A comparison of mean nearest-neighbour distance and minimum direct gap across crystals that contain oxygen

This table summarizes calculated values of mean nearest-neighbour distance and minimum direct gap for 14 crystals that contain oxygen. Each value comes from revPBE, as implemented in GPAW.

| crystal | mean nearest-neighbour distance (Å) | minimum direct gap (eV) |
|---|---|---|
| HfSiO4 (F-43m) | 1.7002 | 4.9 |
| HfO2 (I4_1/amd) | 2.0890 | 4.6 |
| CaZrO3 (cubic perovskite) | 2.2472 | 3.7 |
| SrZrO3 (cubic perovskite) | 2.2680 | 3.7 |
| BaZrO3 (cubic perovskite) | 2.3004 | 3.4 |
| NaNbO3 (Amm2) | 2.0072 | 3.2 |
| SnSiO4 (F-43m) | 1.6851 | 2.7 |
| MgZnO2 (R-3m) | 2.1515 | 2.7 |
| PbZrO3 (cubic perovskite) | 2.2744 | 2.5 |
| ZnO (rock salt) | 2.1795 | 1.9 |
| ZrSiO4 (Cmmm) | 1.8808 | 1.5 |
| LiBiO3 (R-3) | 2.1251 | 1.4 |
| MgZrO3 (cubic perovskite) | 2.2279 | 1.2 |
| SnO2 (P4_2/nmc) | 2.0463 | 0.8 |

There is no evident connection here between the minimum direct gap and the mean nearest-neighbour distance. At one end of the range stands HfSiO4, with a minimum direct gap of 4.9 eV, and at the other SnO2, with 0.8 eV.